Mean nearest-neighbour distance, density of states near the Fermi level and density of crystals of space group P-3m1

We used GPAW 26.7.0 with PBEsol to calculate the mean nearest-neighbour distance, density of states near the Fermi level and density of 8 crystals of space group P-3m1. The table shows the values. The mean atomic mass follows directly from the formula and was not calculated.

| crystal | mean nearest-neighbour distance (Å) | mean atomic mass (u) | DOS within 0.2 eV of the Fermi level (states/eV per atom) | density (g/cm³) |
|---|---|---|---|---|
| Nb2C | 2.177 | 66 | 0.48 | 7.96 |
| Al6Cu2Ru | 2.486 | 43 | 0.38 | 4.47 |
| Ge2C | 1.994 | 52 | 0.21 | 5.72 |
| Sn3Sb2 | 3.110 | 120 | 0.48 | 6.72 |
| Mn3Zn2Au | 2.593 | 82 | 0.79 | 9.64 |
| Ti5VC4 | 2.064 | 34 | 0.43 | 4.78 |
| SrHfBr2 | 2.928 | 106 | 0.46 | 7.45 |
| VCrP2 | 2.328 | 41 | 0.48 | 5.51 |

Of all entries, Sn3Sb2 has the largest mean nearest-neighbour distance (3.110 Å). Ge2C has the smallest (1.994 Å). In general, a larger mean nearest-neighbour distance goes with a higher mean atomic mass, with some exceptions. An exception is Al6Cu2Ru. Its mean nearest-neighbour distance is larger than that of Nb2C (2.486 Å against 2.177 Å), but its mean atomic mass is lower: 43 u against 66 u.